## Results for crystals that contain oxygen: minimum direct gaps

The values in the table come from G0W0@PBE calculations in VASP and give the minimum direct gaps of 10 crystals that contain oxygen. We use crystal structures that were relaxed beforehand with LDA. The mean atomic mass is given by the formula and is not a calculated result.

| crystal | structure | minimum direct gap (eV) | mean atomic mass (u) |
|---|---|---|---|
| K3ClO | Pm-3m | 2.832 | 33.7 |
| GaIn2BiO6 | R3 | 3.497 | 60.4 |
| MgZnO2 | P3m1 | 3.709 | 30.4 |
| HfTiO4 | P2_1/c | 3.841 | 48.4 |
| TiO2 | I4_1/amd | 4.038 | 26.6 |
| Na3ClO | Pm-3m | 4.361 | 24.1 |
| SrO | rock salt | 4.969 | 51.8 |
| SiGeO4 | I4_1md | 5.898 | 27.5 |
| HfO2 | P4_2/nmc | 6.300 | 70.2 |
| CO2 | P6_422 | 9.498 | 14.7 |

Across the table, the mean atomic mass gives no clear indication of the minimum direct gap.